For 11 crystals that contain tin, the volume per atom, maximum zone-centre phonon frequency without LO shift and minimum optical phonon frequency were calculated with PBE, using the unnamed code. The values are given in the table below.

<table>
<tr><th>crystal</th><th>structure</th><th>volume per atom (Å³)</th><th>max. phonon at Γ, no LO shift (cm⁻¹)</th><th>min. optical phonon at Γ (cm⁻¹)</th></tr>
<tr><td>ZnSn5Se6</td><td>R3</td><td>33.015</td><td>157</td><td>-34</td></tr>
<tr><td>NbSn3S8</td><td>R-3m</td><td>24.203</td><td>328</td><td>-61</td></tr>
<tr><td>ScAuSn</td><td>half-Heusler</td><td>23.021</td><td>194</td><td>145</td></tr>
<tr><td>CuAg3Sn4</td><td>P-3m1</td><td>22.727</td><td>189</td><td>46</td></tr>
<tr><td>Si3Ge4Sn2C</td><td>Cm</td><td>21.750</td><td>667</td><td>43</td></tr>
<tr><td>SnP3</td><td>R-3m</td><td>21.631</td><td>391</td><td>71</td></tr>
<tr><td>ZnSnPF</td><td>P4/mmm</td><td>19.580</td><td>349</td><td>-56</td></tr>
<tr><td>Ti2SnC</td><td>P6_3/mmc</td><td>15.057</td><td>603</td><td>67</td></tr>
<tr><td>Ba3Ti2SnO9</td><td>P4/mmm</td><td>13.514</td><td>665</td><td>-274</td></tr>
<tr><td>Hf2Sn3O10</td><td>Cmmm</td><td>12.721</td><td>731</td><td>60</td></tr>
<tr><td>Na2CoSnO4</td><td>C2/m</td><td>11.795</td><td>528</td><td>147</td></tr>
</table>

A larger volume per atom tends to go with a lower maximum zone-centre phonon frequency without LO shift in this table. Si3Ge4Sn2C and Na2CoSnO4 run against this tendency. Although Si3Ge4Sn2C has the larger volume per atom (21.750 Å³, compared with 11.795 Å³ for Na2CoSnO4), its maximum zone-centre phonon frequency without LO shift of 667 cm⁻¹ is higher than the 528 cm⁻¹ of Na2CoSnO4. Si3Ge4Sn2C (volume per atom 21.750 Å³, maximum zone-centre phonon frequency without LO shift 667 cm⁻¹) and SnP3 (volume per atom 21.631 Å³, maximum zone-centre phonon frequency without LO shift 391 cm⁻¹) agree closely in the first property but not in the second. The smallest volume per atom is obtained for Na2CoSnO4, with 11.795 Å³, and the largest for ZnSn5Se6, with 33.015 Å³. A negative entry in the phonon frequency table stands for an imaginary frequency. Where one occurs, the structure is regarded as not stable in this form.